## Results for crystals of space group P-6m2, mean nearest-neighbour distance and density

Here are calculated values for 12 crystals of space group P-6m2, covering mean nearest-neighbour distance and density, obtained with SevenNet-0 using SevenNet. The mean atomic mass does not depend on the calculations at all, as it is fixed by the formula.

```json
[
  {"crystal": "WN2", "mean nearest-neighbour distance (Å)": 1.64, "mean atomic mass (u)": 71, "density (g/cm³)": 12.071},
  {"crystal": "W4MoN5", "mean nearest-neighbour distance (Å)": 2.19, "mean atomic mass (u)": 90, "density (g/cm³)": 14.399},
  {"crystal": "HfWC2", "mean nearest-neighbour distance (Å)": 2.25, "mean atomic mass (u)": 97, "density (g/cm³)": 13.744},
  {"crystal": "W2SiC", "mean nearest-neighbour distance (Å)": 2.31, "mean atomic mass (u)": 102, "density (g/cm³)": 13.225},
  {"crystal": "Co3Ge2", "mean nearest-neighbour distance (Å)": 2.35, "mean atomic mass (u)": 64, "density (g/cm³)": 8.211},
  {"crystal": "NiCu2Se3", "mean nearest-neighbour distance (Å)": 2.36, "mean atomic mass (u)": 70, "density (g/cm³)": 5.859},
  {"crystal": "LaAgO2", "mean nearest-neighbour distance (Å)": 2.39, "mean atomic mass (u)": 70, "density (g/cm³)": 6.225},
  {"crystal": "AlGaIn2S6", "mean nearest-neighbour distance (Å)": 2.46, "mean atomic mass (u)": 52, "density (g/cm³)": 3.994},
  {"crystal": "TaNbCo6", "mean nearest-neighbour distance (Å)": 2.48, "mean atomic mass (u)": 78, "density (g/cm³)": 10.816},
  {"crystal": "TiPdRu2Si2", "mean nearest-neighbour distance (Å)": 2.50, "mean atomic mass (u)": 69, "density (g/cm³)": 8.268},
  {"crystal": "Ca2SeS", "mean nearest-neighbour distance (Å)": 2.86, "mean atomic mass (u)": 48, "density (g/cm³)": 2.579},
  {"crystal": "Mg7Zn", "mean nearest-neighbour distance (Å)": 3.10, "mean atomic mass (u)": 29, "density (g/cm³)": 2.251}
]
```

Mg7Zn has the largest mean nearest-neighbour distance in the table at 3.10 Å, while WN2 has the smallest at 1.64 Å. There is a general tendency for the mean nearest-neighbour distance to be smaller where the density is higher, with some exceptions. The trend breaks for TaNbCo6 relative to NiCu2Se3, where a higher density (10.816 g/cm³ rather than 5.859 g/cm³) comes with a mean nearest-neighbour distance that is larger, namely 2.48 Å rather than 2.36 Å.